## Summary of bulk modulus and maximum zone-centre phonon frequency without LO shift for crystals of three elements

The following table gives bulk modulus and maximum zone-centre phonon frequency without LO shift for 9 crystals of three elements. These are calculated values, obtained with the unnamed plane-wave code at the r2SCAN+D4 level.

```
crystal   structure  bulk modulus (GPa)  max. phonon at Γ, no LO shift (cm⁻¹)
LuGaO3          R-3               195.2                                 671.1
CsSe2O6       Fd-3m               136.1                                 544.8
Al3BP4        P-43m               104.6                                 578.3
Al4AsP3        Amm2                88.5                                 435.5
In3AsP2       I-4m2                66.5                                 325.3
GaAlSb2      Pmn2_1                56.4                                 331.3
BiSbSe3         R3m                32.2                                 198.0
K4Br3Cl       Im-3m                20.4                                 131.9
Rb4Br3Cl      Im-3m                18.6                                 104.7
```

The data suggest that the bulk modulus is generally higher for crystals with a higher maximum zone-centre phonon frequency without LO shift. Al3BP4 and CsSe2O6 are an exception: the maximum zone-centre phonon frequency without LO shift of Al3BP4 is higher (578.3 cm⁻¹ against 544.8 cm⁻¹), but its bulk modulus of 104.6 GPa is lower than that of CsSe2O6 (136.1 GPa). LuGaO3 shows the highest maximum zone-centre phonon frequency without LO shift in the table, at 671.1 cm⁻¹, whilst Rb4Br3Cl shows the lowest, at 104.7 cm⁻¹.